**Table of surface energy and mean nearest-neighbour distance for films that contain niobium**

I calculated the surface energy and mean nearest-neighbour distance for 10 films that contain niobium with PBE, using GPAW, and list the results below.

| crystal | crystal structure | film | surface energy (J/m²) | mean nearest-neighbour distance (Å) |
|---|---|---|---|---|
| NbBO4(110) | I4_1/amd | 6.7 Å | 1.20 | 1.5811 |
| NbWO4(100) | I-4m2 | 4.0 Å | 0.94 | 1.8967 |
| HfNbCN(11-20) | R3m | 8.0 Å | 2.88 | 2.1246 |
| Nb2C(10-10) | CdI2 type | 10.8 Å | 3.05 | 2.1580 |
| Nb2BP(11-20) | P6_3/mmc | 5.0 Å | 2.78 | 2.2815 |
| LiNbS2(11-20) | P6_3/mmc | 6.7 Å | 1.44 | 2.4282 |
| ScNbSi2(010) | Pmn2_1 | 13.9 Å | 1.79 | 2.5172 |
| TaNbAsP(010) | Imm2 | 8.5 Å | 2.52 | 2.5311 |
| NbAs(100) | I4_1md | 6.9 Å | 2.17 | 2.5640 |
| TaNbBi2(010) | Imm2 | 7.8 Å | 0.32 | 2.8323 |

The mean nearest-neighbour distance and the surface energy do not follow each other in any clear way here.